For this exercise, 14 crystals that contain gallium were calculated with PET-MAD-S 1.6 in UPET 0.3.1, and the table gives their formation energy and minimum optical phonon frequency.

\begin{tabular}{lrrr}
\hline
crystal & structure & formation energy (eV/atom) & min. optical phonon at Γ (cm⁻¹) \\
\hline
AlGaPN & Pmm2 & -0.618 & 162 \\
ScGaIn4N6 & Cm & -0.490 & 99 \\
Ga3Pd4Si & R3 & -0.629 & 94 \\
AlGaCuSe4 & I-4 & -0.646 & 79 \\
Ga13C2 & R-3m & 0.137 & 73 \\
GaInP2 & R3m & -0.410 & 66 \\
Al3GaIn2P6 & Cm & -0.556 & 61 \\
AlGa2As2P & P3m1 & -0.531 & 59 \\
Al3Ga3Au2Ir2 & Pm & -0.539 & 58 \\
GaInBi2 & R-3m & 0.099 & 38 \\
GaIn2SbN2 & P3m1 & -0.116 & 31 \\
Cs2GaTlI3F3 & R3m & -1.631 & -42 \\
Sc2AlGaN4 & Pmm2 & -1.482 & -214 \\
AlGa3Sb2N2 & Cmm2 & -0.091 & -232 \\
\hline
\end{tabular}

The formation energy ranges from -1.631 eV/atom for Cs2GaTlI3F3 up to 0.137 eV/atom for Ga13C2. Knowing the minimum optical phonon frequency of a crystal here tells us little about its formation energy.

In the table of phonon frequencies, a negative entry stands for an imaginary frequency. An imaginary frequency tells us that the structure is not stable in this form.